Computed volume per atom and density of selected crystals of two elements

Below are the volume per atom and density of 16 crystals of two elements. They were calculated, not measured. The method was r2SCAN+D4, and the program was VASP. Unlike the other columns, the mean atomic mass is fixed by the formula.

| crystal | structure | volume per atom (Å³) | density (g/cm³) | mean atomic mass (u) |
|---|---|---|---|---|
| PtSe | zinc blende | 22.2 | 10.23 | 137.03 |
| SnTe | rock salt | 32.0 | 6.39 | 123.16 |
| PbS | CsCl type | 23.8 | 8.34 | 119.63 |
| PdTe | WC type | 22.4 | 8.69 | 117.01 |
| AlPt | CsCl type | 14.3 | 12.91 | 111.03 |
| AgRh | WC type | 15.3 | 11.47 | 105.39 |
| GaSb | zinc blende | 28.5 | 5.59 | 95.74 |
| Y2Ge3 | P-6m2 | 23.3 | 5.63 | 79.14 |
| CdS | zinc blende | 25.2 | 4.76 | 72.23 |
| Zr3S2 | R32 | 20.1 | 5.58 | 67.56 |
| SnS2 | CdI2 type | 23.3 | 4.34 | 60.94 |
| SnO2 | Pnnm | 12.1 | 6.92 | 50.24 |
| CuF2 | rutile | 11.1 | 5.08 | 33.85 |
| ScAl3 | Cu3Au type | 16.9 | 3.10 | 31.48 |
| KF | rock salt | 18.7 | 2.58 | 29.05 |
| Li2S | antifluorite | 15.1 | 1.68 | 15.31 |

The table shows a tendency. A higher mean atomic mass usually comes with a higher density. SnTe and AgRh go against this tendency. SnTe has the higher mean atomic mass, 123.16 u against 105.39 u. Yet its density is lower, 6.39 g/cm³ against 11.47 g/cm³.

Comparison: SnTe against AgRh. The mean atomic mass is larger for SnTe. Its volume per atom is also larger, 32.0 Å³ against 15.3 Å³. Density equals mean atomic mass divided by volume per atom. The volume difference is the reason SnTe is less dense. AlPt has the highest density of the table, 12.91 g/cm³. Li2S has the lowest, 1.68 g/cm³.